Crystals of space group Cc that contain sulfur and their volume per atom and lattice parameter c

Below are 9 crystals of space group Cc that contain sulfur. The columns give their volume per atom and lattice parameter c. These values come from LDA calculations in VASP 6.6.1.

| crystal | volume per atom (Å³) | c (Å) |
|---|---|---|
| Ga2S3 | 20.5 | 6.9374 |
| Au2GeS3 | 20.7 | 6.6386 |
| Ag2GeS3 | 20.8 | 6.6047 |
| Zn3SeS2 | 19.6 | 6.6043 |
| MgZn2S3 | 19.7 | 6.5993 |
| Cu2SnS3 | 19.0 | 6.5584 |
| Cu2GeS3 | 17.5 | 6.3622 |
| Li2GeS3 | 19.1 | 6.3124 |
| Li2SO3 | 10.0 | 5.6996 |

The volume per atom mostly grows with the lattice parameter c. A few crystals may break this pattern. An exception: Ga2S3 has a lattice parameter c of 6.9374 Å, above the 6.6047 Å of Ag2GeS3. Its volume per atom, 20.5 Å³, is smaller than the 20.8 Å³ of Ag2GeS3. Of all crystals here, Ga2S3 has the largest lattice parameter c. Its value is 6.9374 Å. The smallest lattice parameter c is that of Li2SO3, at 5.6996 Å.